**Table of band gaps for crystals of space group P4/mmm that contain oxygen**

Calculations with r2SCAN, carried out in the unnamed code, yielded the band gaps of the 10 crystals of space group P4/mmm that contain oxygen shown in the table. The column of mean atomic mass is taken from the formulae and does not depend on the calculations.

| crystal | band gap (eV) | mean atomic mass (u) |
|---|---|---|
| YbTl2ClO4 | 0.0 | 85.16 |
| Ta4O | 0.0 | 147.96 |
| YbBiSb2O4 | 0.0 | 86.19 |
| BaNbO2N | 0.2 | 55.25 |
| Ba2SeO | 1.8 | 92.41 |
| Sr2TeO | 1.8 | 79.71 |
| Ba2ScCuO4 | 2.4 | 55.89 |
| Ba2TiO4 | 2.4 | 55.22 |
| Ca2SeO | 2.5 | 43.78 |
| BaScO2F | 3.6 | 46.66 |

Crystals with a higher mean atomic mass tend to have a smaller band gap. One departure is seen for Ba2SeO, whose mean atomic mass of 92.41 u is higher than the 85.16 u of YbTl2ClO4, while its band gap of 1.8 eV is larger than the 0.0 eV of YbTl2ClO4.